### Defect formation energy, maximum shift of a host atom and outward shift of the neighbours of bismuth vacancies

The defect formation energy, maximum shift of a host atom and outward shift of the neighbours of 9 bismuth vacancies were calculated with VASP at the PBEsol level and are collected in the table.

```
crystal   crystal structure                                                                  defect  defect formation energy (eV)  max. shift of a host atom (Å)  mean outward shift of neighbours (Å)
Al4Bi2O9               Pbam                                            Bi vacancy, cell of 29 atoms                         7.111                          0.536                                 0.222
AlBiO3                  R3c                                            Bi vacancy, cell of 39 atoms                         5.916                          0.238                                 0.144
BiSbO4                 Cmmm                                            Bi vacancy, cell of 23 atoms                         5.394                          0.288                                -0.003
Bi2SO2               I4/mmm                                            Bi vacancy, cell of 24 atoms                         4.977                          0.144                                 0.118
CoBi              NiAs type                                            Bi vacancy, cell of 31 atoms                         3.326                          0.097                                 0.029
GaBi            zinc blende                                            Bi vacancy, cell of 31 atoms                         2.268                          0.853                                -0.853
In2BiSb                 R3m  Bi vacancy, +0.8% biaxial strain in the (0001) plane, cell of 27 atoms                         1.831                          0.685                                -0.354
PdBi              NiAs type                                            Bi vacancy, cell of 31 atoms                         1.664                          0.072                                 0.012
In2Bi              P6_3/mmc                                            Bi vacancy, cell of 35 atoms                         0.850                          0.223                                -0.060
```

At the top end, the Bi vacancy in Al4Bi2O9 reaches an outward shift of the neighbours of 0.222 Å, and at the bottom end the Bi vacancy in GaBi has -0.853 Å. The defect formation energy generally follows the outward shift of the neighbours: where one is larger, the other is usually higher. Not every pair fits. The Bi vacancy in CoBi has an outward shift of the neighbours of 0.029 Å and the Bi vacancy in BiSbO4 one of -0.003 Å, yet the defect formation energy of the Bi vacancy in CoBi (3.326 eV) is lower than that of the Bi vacancy in BiSbO4 (5.394 eV). Splitting the table, the 4 crystals that contain oxygen give a mean outward shift of the neighbours of 0.120 Å, the remainder -0.245 Å.

All defects are neutral, with energies given for atoms exchanged with the pure elements.